We calculated the density of states near the Fermi level and Fermi velocity of 13 elemental crystals with LDA in ABINIT, and the table summarizes the results. We took the structures as relaxed with PBEsol and did not relax them again.

```
crystal,DOS within 0.2 eV of the Fermi level (states/eV per atom),mean Fermi velocity (×10⁵ m/s)
Hf (hcp),0.821,3.9
Li (hcp),0.496,7.7
Cu (fcc),0.299,10.9
Hf (P6/mmm),0.835,3.6
Ag (P6/mmm),0.263,13.0
Ti (P6/mmm),0.984,2.3
Co (hcp),0.908,3.3
Ni (fcc),1.691,2.8
Ni (hcp),1.985,2.0
In (P6/mmm),0.487,12.1
Ir (hcp),1.149,5.4
Al (fcc),0.393,15.2
Ti (fcc),1.655,3.6
```

The density of states near the Fermi level ranges from 0.263 states/eV per atom for Ag to 1.985 states/eV per atom for Ni (hcp). The Fermi velocity and the density of states near the Fermi level tend to move in opposite directions here: a higher Fermi velocity usually comes with a lower density of states near the Fermi level. Ir and Hf (P6/mmm) go against this trend. Ir has the higher Fermi velocity of the two (5.4 ×10⁵ m/s against 3.6 ×10⁵ m/s), yet its density of states near the Fermi level (1.149 states/eV per atom) is higher than that of Hf (P6/mmm) (0.835 states/eV per atom).